This entry covers 11 point defects in crystals that contain gallium. Their outward shift of the neighbours and defect formation energy come from r2SCAN+D3(BJ) calculations run in VASP.

| crystal | crystal structure | defect | mean outward shift of neighbours (Å) | defect formation energy (eV) |
|---|---|---|---|---|
| GaGeTe | R-3m | Te-on-Ge antisite, cell of 24 atoms | 0.307 | 1.730 |
| Ga2SeS | R3m | Se-on-Ga antisite (next to 1 Ga and 3 Se), cell of 28 atoms | 0.187 | 3.269 |
| Ga7InTe3Se5 | P3m1 | Te-on-Se antisite (site 1 of 5), cell of 48 atoms | 0.098 | 0.439 |
| Ga4Te3Se | P3m1 | Te-on-Se antisite, cell of 32 atoms | 0.080 | 0.352 |
| Ga3InS4 | P3m1 | Ga vacancy (site 2 of 3), cell of 31 atoms | 0.005 | 3.658 |
| NbGaSe2S2 | Pm | Ga vacancy, cell of 23 atoms | −0.172 | 2.560 |
| Ga2TeSe | P6_3mc | Te vacancy, cell of 31 atoms | −0.237 | 2.609 |
| GaIn2S4 | P3m1 | In vacancy (4-fold site), cell of 27 atoms | −0.263 | −1.234 |
| GaInS2 | P6_3mc | Ga vacancy, cell of 31 atoms | −0.528 | 2.894 |
| GaInSe2 | P3m1 | Ga vacancy (site 2 of 2), cell of 31 atoms | −0.531 | 2.461 |
| GaIn3Se3S | P3m1 | In vacancy (next to 1 In and 3 Se), cell of 31 atoms | −0.768 | 3.235 |

No clear link between the outward shift of the neighbours and the defect formation energy shows up in these results. Of all the crystals listed, the Ga vacancy in Ga3InS4 comes out with the highest defect formation energy (3.658 eV), while the In vacancy in GaIn2S4 has the lowest (−1.234 eV).

The defect energies are for neutral defects and for atoms exchanged with the pure elements.